Here 9 fluorine-doped crystals that contain oxygen are compared by their change in volume per atom, substitution energy and distance to the site's neighbours, each value calculated with PBE as implemented in the unnamed code.

\begin{tabular}{lrrrrr}
\hline
crystal & crystal structure & defect & change in volume (\%) & substitution energy (eV) & mean distance to neighbours (Å) \\
\hline
Ba2HfPbO6 & P4/mmm & F-doped, cell of 40 atoms & 2.1 & -1.28 & 2.301 \\
La2O3 & P6/mmm & F-doped, cell of 30 atoms & 0.3 & -0.44 & 2.576 \\
MnAlO3 & P-1 & F-doped, cell of 30 atoms & 1.6 & -0.33 & 2.009 \\
ZrTiPb2O6 & P4mm & F-doped, cell of 40 atoms & -1.3 & -0.30 & 2.096 \\
ZrTi2Pb3O9 & P4mm & F-doped, cell of 30 atoms & -4.1 & -0.12 & 2.012 \\
NaTi2BiO6 & C2/m & F-doped, cell of 30 atoms & 2.9 & 0.37 & 2.096 \\
Sc2O3 & C2/m & F-doped, cell of 30 atoms & 0.5 & 0.64 & 2.312 \\
LiCrO2 & C2/m & F-doped, cell of 32 atoms & 1.5 & 1.01 & 2.167 \\
ScAlO3 & R32 & F-doped, cell of 40 atoms & 0.7 & 1.68 & 2.159 \\
\hline
\end{tabular}

Reading down the column, F-doped La2O3 has the largest distance to the site's neighbours, 2.576 Å, and F-doped MnAlO3 the smallest, 2.009 Å. Comparing substitution energy with distance to the site's neighbours row by row, no consistent pattern appears. Averaged over the 3 crystals that contain titanium, the distance to the site's neighbours comes to 2.068 Å, compared with 2.254 Å for the rest.